For 13 crystals of space group Pm that contain tin, we calculated the lattice parameter b, density and volume per atom with rev-vdW-DF2 as implemented in VASP. The column for mean atomic mass is derived from the formula, not from the calculations.

| crystal | mean atomic mass (u) | b (Å) | density (g/cm³) | volume per atom (Å³) |
|---|---|---|---|---|
| PtSnSe3S | 97.1 | 3.78 | 7.1 | 22.8 |
| CdSnO2 | 65.8 | 3.66 | 6.1 | 18.0 |
| Ge3SnTe4 | 105.9 | 4.27 | 6.1 | 29.0 |
| Ge2Sn2TeSe3 | 93.4 | 4.11 | 5.9 | 26.5 |
| Sn2Sb4Te5S3 | 104.2 | 4.20 | 5.8 | 29.8 |
| GeSnSb4Te5S3 | 100.9 | 4.15 | 5.8 | 29.0 |
| Sn2TeSe2S | 92.5 | 3.89 | 5.7 | 26.9 |
| Sn4Te2Se3SO2 | 85.9 | 3.77 | 5.5 | 26.1 |
| Sn4AsS2Cl | 81.2 | 4.08 | 5.2 | 26.0 |
| TiSnSe3S | 72.6 | 3.61 | 5.1 | 23.5 |
| Ge3SnO4 | 50.1 | 3.15 | 5.0 | 16.7 |
| MoSn3S8 | 59.0 | 3.58 | 4.4 | 22.2 |
| Si3Sn | 50.7 | 4.06 | 3.5 | 23.7 |

Across the table, the lattice parameter b spans from 3.15 Å for Ge3SnO4 up to 4.27 Å for Ge3SnTe4. On the whole, the lattice parameter b and the volume per atom rise together, with a larger lattice parameter b mostly matching a larger volume per atom. A departure from this pattern appears for Sn4AsS2Cl and Sn2TeSe2S. The lattice parameter b is larger for Sn4AsS2Cl (4.08 Å) than for Sn2TeSe2S (3.89 Å), yet the volume per atom is smaller for Sn4AsS2Cl (26.0 Å³) than for Sn2TeSe2S (26.9 Å³). The 3 crystals that contain oxygen have a mean lattice parameter b of 3.53 Å, compared with 3.97 Å for the others.